Results for crystals that contain palladium: formation energy and volume per atom

For 9 crystals that contain palladium, we calculated the formation energy and volume per atom with PET-MAD-S 1.6, using UPET. The results are collected in the following table. No calculation is involved in the mean atomic mass. It is fixed by the formula.

| crystal | structure | formation energy (eV/atom) | volume per atom (Å³) | mean atomic mass (u) |
|---|---|---|---|---|
| Na2AgPdF6 | Fm-3m | -1.9261 | 15.336 | 37.4 |
| Cs2PdCl6 | Fm-3m | -1.4648 | 30.547 | 65.0 |
| Pd2Si | P-62m | -0.6900 | 14.138 | 80.3 |
| LiMgPdSn | F-43m | -0.6028 | 16.826 | 64.1 |
| MgPd3 | Cu3Au type | -0.4761 | 15.158 | 85.9 |
| Pd3B | Pnma | -0.2676 | 12.779 | 82.5 |
| Zn2Cu3Pd | P-3m1 | -0.2066 | 12.683 | 71.3 |
| Pd2Pb3 | P-3m1 | -0.2059 | 24.017 | 166.9 |
| AgPd | R-3m | -0.0462 | 16.032 | 107.1 |

In this table, the volume per atom and the formation energy show no clear relation. Compare Na2AgPdF6 and MgPd3: with a volume per atom of 15.336 Å³ and 15.158 Å³, they are very close, yet the formation energy is -1.9261 eV/atom for one and -0.4761 eV/atom for the other.